# Calculated Fermi velocity and density of states near the Fermi level for crystals of space group C2/m

We calculate the Fermi velocity and density of states near the Fermi level of 8 crystals of space group C2/m with PBEsol in FLEUR and collect the values in the table below. We take the crystal structures from an earlier relaxation with r2SCAN. The mean atomic mass is not a result of the calculations but follows from the formula.

| crystal | mean Fermi velocity (×10⁵ m/s) | mean atomic mass (u) | DOS within 0.2 eV of the Fermi level (states/eV per atom) |
|---|---|---|---|
| CoSi | 2.3 | 43.51 | 0.4 |
| NaNiO2 | 1.4 | 28.42 | 0.2 |
| Al3Cu | 11.0 | 36.12 | 0.3 |
| Cu3Pt | 6.6 | 96.43 | 0.4 |
| RhRu | 4.1 | 101.99 | 1.1 |
| Ta2Cl | 4.1 | 132.45 | 0.7 |
| Ta2I | 3.6 | 162.93 | 0.9 |
| Al2WMo | 6.4 | 83.44 | 0.5 |

The Fermi velocity and the mean atomic mass show no clear relation in this table. Of all entries, Al3Cu reaches the highest Fermi velocity (11.0 ×10⁵ m/s), while NaNiO2 stays at the lowest (1.4 ×10⁵ m/s).